The table lists the effective electron mass and lattice parameter a of 10 crystals of space group P3m1, calculated with LDA in ABINIT.

```
crystal   electron mass (mₑ)  a (Å)
AlBN2                  0.487  2.824
Mg3ZnO4                0.315  3.207
InAlN2                 0.168  3.274
B3Sb2As                0.307  3.567
Zn2HgS3                0.098  3.843
Mg3ZnS4                0.223  3.900
Mg2HgS3                0.148  4.022
MgZnSe2                0.125  4.034
Mg3ZnSe4               0.152  4.092
InAlSb2                0.052  4.420
```

Where the effective electron mass is larger, the lattice parameter a is mostly smaller. Mg3ZnSe4 departs from this pattern relative to Zn2HgS3. Its effective electron mass is larger, 0.152 mₑ against 0.098 mₑ, while its lattice parameter a is larger, 4.092 Å against 3.843 Å. In Mg3ZnO4 0.315 mₑ, Mg3ZnS4 0.223 mₑ, Mg3ZnSe4 0.152 mₑ, only one element changes, down its group, and the effective electron mass drops with every step.